We have now completed PBE calculations in the unnamed code for 6 crystals of space group P2/m that contain nitrogen, and the table below gives the resulting maximum zone-centre phonon frequency without LO shift, shear modulus and lattice parameter b for each of them.

```
crystal    max. phonon at Γ, no LO shift (cm⁻¹)  shear modulus (GPa)  b (Å)
Sr3Mg3N4                                 690.11                   32   3.91
Ca3Mg3N4                                 682.41                   40   3.78
Mg3Zn3N4                                 678.21                   40   3.44
ScAlIn2N4                                616.49                  106   3.20
Sc5InN6                                  622.59                  135   3.22
Zr2HfN3                                  505.30                  149   3.23
```

In most cases, the crystals whose maximum zone-centre phonon frequency without LO shift is higher are also those whose lattice parameter b is larger. This tendency does not hold everywhere. ScAlIn2N4 has a higher maximum zone-centre phonon frequency without LO shift than Zr2HfN3 (616.49 cm⁻¹ against 505.30 cm⁻¹), yet its lattice parameter b of 3.20 Å is smaller than the 3.23 Å of Zr2HfN3. Of all the entries, Sr3Mg3N4 shows the largest lattice parameter b, namely 3.91 Å, and ScAlIn2N4 the smallest, namely 3.20 Å.